Using SevenNet-l3i5 in SevenNet, we obtain the volume per atom, bulk modulus and shear modulus of 13 crystals of space group P2_1/c that contain oxygen. The table below lists the results.

```
crystal    volume per atom (Å³)  bulk modulus (GPa)  shear modulus (GPa)
HfSe2O6                    16.8                  32                   18
NaBO2                      13.6                  38                   18
BaSnO2                     20.6                  43                   20
LiLa2TaO6                  13.3                 100                   48
LaYAl2O6                   13.5                 104                   51
LuYAl2O6                   12.2                 133                   62
YScAl2O6                   11.8                 134                   62
ZrO2                       12.2                 174                   80
TiTaO4                     11.6                 190                   86
NbGaO4                     10.3                 223                   84
TaNbO4                     12.2                 230                   73
TiIrO4                     10.9                 233                   76
NbAlO4                      9.7                 252                  116
```

In most cases, a crystal with a larger volume per atom has a lower shear modulus. An exception is ZrO2: its volume per atom of 12.2 Å³ is larger than that of YScAl2O6 (11.8 Å³), while its shear modulus of 80 GPa is higher than that of YScAl2O6 (62 GPa). For the crystals that contain niobium, 3 in number, the mean volume per atom is 10.7 Å³, while the remaining crystals average 13.7 Å³. The volume per atom ranges from 9.7 Å³ for NbAlO4 to 20.6 Å³ for BaSnO2.